The table lists the lattice parameter b, volume per atom and formation energy of 9 crystals of space group P1 that contain phosphorus, calculated with PBE in the unnamed plane-wave code.

| crystal | b (Å) | volume per atom (Å³) | formation energy (eV/atom) |
|---|---|---|---|
| AlIn5SbAs3P2 | 7.457 | 28.416 | -0.24 |
| Al2In4SbAs3P2 | 7.353 | 27.270 | -0.28 |
| Al2Ga8Sb6As3P | 8.496 | 26.962 | -0.23 |
| Al3In3Sb2AsP3 | 7.236 | 26.684 | -0.28 |
| AlGa4Sb3AsP | 8.460 | 26.619 | -0.23 |
| Ga7Sb3As3P | 7.231 | 25.723 | -0.25 |
| Al5InSbAs3P2 | 7.084 | 24.439 | -0.42 |
| In4AsPO10 | 6.523 | 13.530 | -1.59 |
| TiVP4O14 | 6.957 | 13.361 | -2.33 |

- In general, a higher formation energy goes with a larger lattice parameter b in this table.
- Compare Ga7Sb3As3P and Al2In4SbAs3P2: the formation energy is -0.25 eV/atom for Ga7Sb3As3P and -0.28 eV/atom for Al2In4SbAs3P2, so Ga7Sb3As3P has the higher formation energy. Its lattice parameter b is nevertheless smaller, at 7.231 Å against 7.353 Å.
- Of the crystals listed, 3 contain gallium. Their mean lattice parameter b is 8.062 Å, while the others average 7.102 Å.